The table lists the densities of states near the Fermi level of 13 crystals of three elements, calculated with PBE in FLEUR. The crystal structures had been relaxed with LDA before these calculations. The mean atomic mass follows from the formula alone and does not come from the calculations.

```
crystal	structure	DOS within 0.2 eV of the Fermi level (states/eV per atom)	mean atomic mass (u)
Cd5Te3Se2	R-3m	0.30	110.28
AlPtPb	Imma	0.25	143.09
ZrNbO4	P-4m2	0.64	41.35
Cu3AuAs2	P-4m2	0.34	89.58
InPtPb	Imma	0.26	172.37
NbSiO4	Cmmm	0.20	30.83
TaV2W3	Cmmm	0.78	139.06
AlCu6Ir	R-3m	0.50	75.06
Sb4Te3S3	Immm	0.60	96.60
SiGeSn2	Pmm2	0.05	84.53
Cu3PtAs2	P-4m2	0.37	89.26
Mg2ZnCu3	R-3m	0.38	50.77
NiAg5Sn2	Pmm2	0.33	104.43
```

The highest density of states near the Fermi level in the table belongs to TaV2W3 (0.78 states/eV per atom), the lowest to SiGeSn2 (0.05 states/eV per atom). No consistent pattern links the mean atomic mass to the density of states near the Fermi level in these data.